**Computed values of Debye temperature, Poisson's ratio and volume per atom for crystals of space group Amm2**

For 11 crystals of space group Amm2, the Debye temperature, Poisson's ratio and volume per atom were computed at the PET-MAD-S 1.6+D3(BJ) level with UPET 0.3.1. The results are collected in the table.

\begin{tabular}{lrrr}
\hline
crystal & elastic Debye temperature (K) & Poisson's ratio & volume per atom (Å³) \\
\hline
K4Ag2BiAs & 146.4 & 0.3251 & 31.6 \\
In4SbAs3 & 212.4 & 0.3187 & 29.5 \\
Ga4SbAs3 & 302.9 & 0.2448 & 23.9 \\
In4SbP3 & 248.3 & 0.3114 & 27.4 \\
CdCu4HgSn2Te8 & 168.7 & 0.3575 & 29.8 \\
Al4SbAs3 & 347.3 & 0.2633 & 24.1 \\
AlGaB2N4 & 1054.2 & 0.2286 & 8.1 \\
Al2In2SbP3 & 314.4 & 0.2926 & 24.7 \\
GaInAs2 & 274.8 & 0.2702 & 25.1 \\
NbInF8 & 364.1 & 0.2220 & 12.3 \\
ScNbF8 & 419.1 & 0.1921 & 11.8 \\
\hline
\end{tabular}

Crystals with a larger volume per atom tend to have a higher Poisson's ratio as well. This tendency is not followed by K4Ag2BiAs and CdCu4HgSn2Te8. Although K4Ag2BiAs has the larger volume per atom (31.6 Å³ against 29.8 Å³), its Poisson's ratio is lower (0.3251 against 0.3575).